## Table of shear modulus and elastic constant C13 for crystals of space group P-62m

UPET was used with PET-OMAD-S for all entries. The table holds shear modulus and elastic constant C13. It covers 16 crystals of space group P-62m.

\begin{tabular}{lrr}
\hline
crystal & shear modulus (GPa) & C13 (GPa) \\
\hline
BaI2 & 9 & 17.7 \\
Mg4PBr5 & 10 & 13.1 \\
BaBr2 & 12 & 21.9 \\
BaCl2 & 15 & 25.3 \\
YGaGe & 22 & 47.9 \\
BaF2 & 26 & 42.2 \\
Pt6Si2Ge & 26 & 188.4 \\
CaAgGe & 28 & 50.4 \\
CaLiAs & 37 & 25.9 \\
Re3Bi2S3 & 40 & 109.0 \\
Hf3Sb2S3 & 43 & 50.9 \\
Pt5Mo & 78 & 198.9 \\
Ta6Si2B & 108 & 140.1 \\
ZrTa2N3 & 163 & 142.6 \\
Ta2WN3 & 172 & 175.4 \\
TaNb3V2N6 & 204 & 155.0 \\
\hline
\end{tabular}

Pt5Mo has the highest elastic constant C13 in the table, at 198.9 GPa. Mg4PBr5 has the lowest, at 13.1 GPa. A higher elastic constant C13 mostly goes with a higher shear modulus. The link is not strict. An exception is Pt6Si2Ge compared with Hf3Sb2S3. Its elastic constant C13 is higher: 188.4 GPa versus 50.9 GPa. Its shear modulus is lower: 26 GPa versus 43 GPa. The same kind of exception appears with Pt5Mo and TaNb3V2N6. Pt5Mo has the higher elastic constant C13 of the two. It has 198.9 GPa, and TaNb3V2N6 has 155.0 GPa. The shear modulus of Pt5Mo is nonetheless lower. Pt5Mo has 78 GPa, and TaNb3V2N6 has 204 GPa.